Listed below are 7 films that contain copper together with their surface energy and minimum direct gap. These quantities were computed at the PBE level, and Quantum ESPRESSO was used for all calculations.

```
crystal          crystal structure    film  surface energy (J/m²)  minimum direct gap (eV)
AlCuSe2(110)                 I-42d  10.0 Å                  0.348                      1.4
GaCuS2(110)                  I-42d   9.5 Å                  0.407                      1.2
MgCu2O3(100)                  Pmmn   8.1 Å                  0.650                      0.3
GaCuO2(11-20)             P6_3/mmc   6.0 Å                  0.796                      0.7
AlIn2Cu3O6(010)               C2/m  14.4 Å                  0.941                      0.3
Cu3I2Br(100)                  Imm2   6.3 Å                 -0.005                      1.2
CuAsS(010)                    Pnma   5.7 Å                  0.375                      0.9
```

For the 3 crystals that contain oxygen, the minimum direct gap averages 0.4 eV, against 1.2 eV for all other entries. Crystals with a higher surface energy tend to have a smaller minimum direct gap. This tendency does not hold for AlCuSe2(110) and Cu3I2Br(100). Although AlCuSe2(110) has the higher surface energy of the two (0.348 J/m² against -0.005 J/m²), its minimum direct gap, 1.4 eV, is larger than that of Cu3I2Br(100), 1.2 eV.